Crystals with the rock-salt structure: transverse speed of sound, elastic constant C11, Poisson's ratio and lattice parameter a

What follows is a table of transverse speed of sound, elastic constant C11, Poisson's ratio and lattice parameter a for 11 crystals with the rock-salt structure, computed with PET-OMat-S in UPET.

| crystal | transverse speed of sound (km/s) | C11 (GPa) | Poisson's ratio | a (Å) |
|---|---|---|---|---|
| PbBi | 1.18 | 98.30 | 0.36 | 6.51 |
| SnS | 2.20 | 129.47 | 0.30 | 5.85 |
| ScBi | 1.84 | 123.76 | 0.30 | 6.04 |
| NbC | 4.43 | 582.22 | 0.28 | 4.50 |
| HfN | 3.14 | 521.80 | 0.27 | 4.53 |
| TaC | 3.54 | 666.84 | 0.27 | 4.48 |
| GeS | 2.94 | 160.13 | 0.25 | 5.44 |
| GaN | 4.29 | 308.37 | 0.24 | 4.28 |
| GeSe | 2.39 | 136.62 | 0.23 | 5.67 |
| HfC | 3.65 | 490.83 | 0.21 | 4.64 |
| VC | 6.09 | 595.51 | 0.19 | 4.16 |

There is a tendency for a larger lattice parameter a to go with a lower transverse speed of sound. It is a tendency, not a strict rule. The tendency does not hold for NbC and TaC. Although NbC has a larger lattice parameter a (4.50 Å against 4.48 Å), its transverse speed of sound (4.43 km/s) is higher than that of TaC (3.54 km/s).